Density and mean nearest-neighbour distance across crystals of space group Fmmm

Here are calculated density and mean nearest-neighbour distance for 18 crystals of space group Fmmm. The calculations were done with MACE-MPA-0 in MACE 0.3.16. Mean atomic masses are not from the calculations but from the formulas.

```
crystal     mean atomic mass (u)  density (g/cm³)  mean nearest-neighbour distance (Å)
Ta2W                         182             17.4                                 2.78
NbW4                         166             16.7                                 2.75
Ag2W3                        153             15.2                                 2.75
Ta2V                         138             13.6                                 2.66
In3Ru2Pb                     126              9.3                                 2.79
NbReB                         97             12.9                                 2.39
GeSn                          96              6.7                                 2.73
NbMo2                         95              9.6                                 2.72
YIn3As2Br6                    89              4.7                                 2.75
Y3InAs2Br6                    84              4.4                                 2.75
Cr2Mo5                        83              9.4                                 2.61
Pd3PtS4                       80              6.9                                 2.35
Mn2Fe3Ni7                     57              8.3                                 2.50
Fe4Co                         56              8.0                                 2.47
TiTaN2O                       55              7.8                                 2.03
FeSiGe                        52              6.5                                 2.47
Ti4Si3Ge                      44              4.9                                 2.61
ZrSiO4                        31              2.1                                 1.74
```

Crystals with a larger mean nearest-neighbour distance mostly have a higher mean atomic mass as well, though not in every case. Ti4Si3Ge does not fit the trend. Compared with Pd3PtS4, its mean nearest-neighbour distance is larger (2.61 Å against 2.35 Å), while its mean atomic mass is lower (44 u against 80 u). I would not tell NbW4 and GeSn apart by mean nearest-neighbour distance (2.75 Å and 2.73 Å), but their mean atomic mass values, 166 u and 96 u, differ clearly. The largest mean nearest-neighbour distance in the table belongs to In3Ru2Pb (2.79 Å), the smallest to ZrSiO4 (1.74 Å).